We calculated the minimum direct gaps of 10 crystals of space group Amm2 that contain oxygen using LDA as implemented in Quantum ESPRESSO. The table below collects the values. Before these calculations, the crystal structures had been relaxed with r2SCAN. No calculation was needed for the mean atomic mass, which followed from each formula.

\begin{tabular}{lrr}
\hline
crystal & mean atomic mass (u) & minimum direct gap (eV) \\
\hline
SnPbO3 & 75 & 2.1 \\
ZrSnPb2O6 & 72 & 2.3 \\
ZrHf3O8 & 63 & 4.4 \\
PbTiO3 & 61 & 2.4 \\
Hf3TiO8 & 59 & 2.8 \\
La3AlO6 & 54 & 2.9 \\
BaTiO3 & 47 & 2.6 \\
TiSnO3 & 43 & 1.9 \\
KScZr2O6 & 36 & 3.6 \\
TiGeO3 & 34 & 2.3 \\
\hline
\end{tabular}

No clear link between the mean atomic mass and the minimum direct gap emerged from these values. The minimum direct gap ranged from 1.9 eV for TiSnO3 to 4.4 eV for ZrHf3O8. For the 3 crystals that contain zirconium, the average minimum direct gap was 3.4 eV. The remaining crystals averaged 2.4 eV.